Listed are 19 point defects in crystals that contain zinc with their outward shift of the neighbours and maximum shift of a host atom, as calculated with PBE in VASP.

```
crystal,crystal structure,defect,mean outward shift of neighbours (Å),max. shift of a host atom (Å)
Zn2CdS3,R3,"Cd vacancy (site 1 of 2), cell of 23 atoms",-0.122,0.145
Mg5ZnO6,P-6m2,"O vacancy (site 4 of 4), cell of 35 atoms",-0.081,0.213
Zn3SeS2,Cm,"S-on-Se antisite, +1.2% biaxial strain in the (11-20) plane, cell of 24 atoms",-0.079,0.092
MgZnF4,Cmmm,"F vacancy (next to 1 Mg and 2 Zn), −2% biaxial strain in the (001) plane, cell of 23 atoms",-0.077,0.150
ScZnInO4,R3m,"Sc-on-In antisite, cell of 28 atoms",-0.050,0.058
MgZnO2,R3m,"O vacancy (next to 3 Mg and 1 Zn), cell of 27 atoms",-0.047,0.291
Cu2ZnSnS4,I-4,"Sn vacancy, cell of 31 atoms",-0.044,0.162
ZnAl6,R-3m,"Al vacancy (site 1 of 3), cell of 27 atoms",-0.036,0.082
MnZn3,P4/mmm,"Mn vacancy, cell of 31 atoms",-0.030,0.056
Zn8Cu5,I-43m,"Cu-on-Zn antisite (11-fold site), cell of 26 atoms",-0.026,0.077
ZrZn2,cubic Laves,"Zr vacancy, cell of 23 atoms",-0.023,0.207
ZnPd3,P6_3/mmc,"Zn vacancy, cell of 23 atoms",-0.008,0.019
Zn3TeSeS,P3m1,"S vacancy, +0.75% biaxial strain in the (0001) plane, cell of 23 atoms",-0.005,0.737
ZnSnO3,R32,"O vacancy (site 2 of 2), cell of 39 atoms",0.018,0.250
LaZn2,cubic Laves,"Zn vacancy, cell of 23 atoms",0.066,0.086
Zn3Se2S,P3m1,"Se-on-S antisite, cell of 24 atoms",0.080,0.101
Mg3ZnO4,Cmmm,"Mg vacancy (site 1 of 2), cell of 31 atoms",0.131,0.151
Mg2Zn3CdO6,Cm,"Cd-on-Mg antisite (site 1 of 2), cell of 24 atoms",0.177,0.204
Mg3Zn2CdO6,Pm,"Cd-on-Mg antisite (site 1 of 3), cell of 24 atoms",0.177,0.228
```

The 3 crystals that contain cadmium have a mean outward shift of the neighbours of 0.077 Å, the others one of -0.013 Å. No consistent connection between outward shift of the neighbours and maximum shift of a host atom appears in the table.